Minimum direct gap and effective electron mass for a set of crystals that contain copper

Below are 10 crystals that contain copper. Their minimum direct gap and effective electron mass come from TASK calculations run in VASP 6.6.1. These values rest on structures relaxed earlier with r2SCAN. The mean atomic mass is read off the formula, so it does not depend on the calculations.

```
crystal	mean atomic mass (u)	minimum direct gap (eV)	electron mass (mₑ)
Ba2CuO2F (R-3m)	65	3.2	1.118
CuCNO (P6_3mc)	26	2.6	0.678
Cu2B2SeS3 (C2)	40	2.2	0.424
ZnAlCuSe3 (Cm)	65	1.9	0.187
ScZnCuSe3 (Cm)	68	1.7	1.119
Al3CuP2Se2 (P-4m2)	46	1.5	0.411
CuSiBiS (R3m)	83	1.2	0.209
CuSiAsS (R3m)	50	1.1	0.268
Cu4SiGeS6 (P1)	46	1.1	0.360
ZnInCuSe3 (Cm)	80	0.7	0.115
```

In most cases a crystal whose effective electron mass is larger than another's also has a minimum direct gap that is larger. This does not hold for Cu4SiGeS6 against ZnAlCuSe3. With 0.360 mₑ its effective electron mass is larger than the 0.187 mₑ of ZnAlCuSe3, but its minimum direct gap is smaller: 1.1 eV compared with 1.9 eV. ScZnCuSe3 and CuCNO also go against the trend. ScZnCuSe3 has the larger effective electron mass (1.119 mₑ against 0.678 mₑ), yet its minimum direct gap is smaller (1.7 eV against 2.6 eV). The effective electron mass is almost equal for Ba2CuO2F (1.118 mₑ) and ScZnCuSe3 (1.119 mₑ), but the minimum direct gap is 3.2 eV for the first and 1.7 eV for the second. The effective electron mass ranges from 0.115 mₑ for ZnInCuSe3 up to 1.119 mₑ for ScZnCuSe3.